Results for crystals of three elements: calculated elastic constant C44 and Young's modulus

This table reports calculated elastic constant C44 and Young's modulus for 11 crystals of three elements. All values come from PBE calculations performed in GPAW.

```
crystal,structure,C44 (GPa),Young's modulus (GPa)
HfTiN2,P4/mmm,135.5,421
ZrHfN2,P4/mmm,118.8,395
Nb2SiC,P4/mmm,74.1,280
HfSiC2,P3m1,14.9,137
Al3P2N,P3m1,44.0,123
LiZn2Au,Heusler,61.6,66
Al2InSb3,P3m1,22.8,65
InCuTe2,P3m1,12.5,43
LiInTe2,P-4m2,12.4,29
K6BiAs,P4/mmm,11.9,16
Cs2TaCl6,Fm-3m,5.4,12
```

For most pairs of crystals in the table, the one with the higher Young's modulus also has the higher elastic constant C44. HfSiC2 and LiZn2Au go against this tendency. HfSiC2 has the higher Young's modulus of the two (137 GPa against 66 GPa). Yet its elastic constant C44 is lower: 14.9 GPa against 61.6 GPa. Among the crystals in the table, HfTiN2 has the highest Young's modulus, at 421 GPa, and Cs2TaCl6 has the lowest Young's modulus, at 12 GPa.